### Mean nearest-neighbour distance and surface energy for a set of films that contain sulfur

Listed here are 12 films that contain sulfur with their mean nearest-neighbour distance and surface energy, calculated with PET-OMat-S+D3(BJ) in UPET 0.3.1.

\begin{tabular}{lrrrr}
\hline
crystal & crystal structure & film & mean nearest-neighbour distance (Å) & surface energy (J/m²) \\
\hline
MgZn2S3(11-20) & R3m & 5.8 Å & 2.30 & 0.68 \\
AgGaS2(110) & I-42d & 4.0 Å & 2.28 & 0.51 \\
Zn5Te2SeS2(010) & Imm2 & 8.2 Å & 2.42 & 0.50 \\
Mg2Zn3SnSe3S3(10-10) & P31m & 6.0 Å & 2.40 & 0.49 \\
CdZnS2(11-20) & P3m1 & 3.9 Å & 2.35 & 0.46 \\
BeCdSeS(11-20) & R3m & 3.9 Å & 2.17 & 0.45 \\
Cd3TeSeS(11-20) & P3m1 & 8.7 Å & 2.60 & 0.38 \\
Mg2Zn4Te3S3(010) & Cm & 6.2 Å & 2.39 & 0.38 \\
HgS(110) & zinc blende & 14.6 Å & 2.53 & 0.37 \\
ZnHgS2(11-20) & P3m1 & 3.9 Å & 2.32 & 0.37 \\
CdHgTeS(11-20) & R3m & 6.5 Å & 2.59 & 0.33 \\
Be2CdHgS4(11-20) & P3m1 & 3.7 Å & 2.19 & 0.30 \\
\hline
\end{tabular}

The surface energy ranges from 0.30 J/m² for Be2CdHgS4(11-20) to 0.68 J/m² for MgZn2S3(11-20). The surface energy and the mean nearest-neighbour distance show no clear relation in this table. Crystals that contain mercury (4 of them) have a mean surface energy of 0.34 J/m², compared with 0.48 J/m² for the others.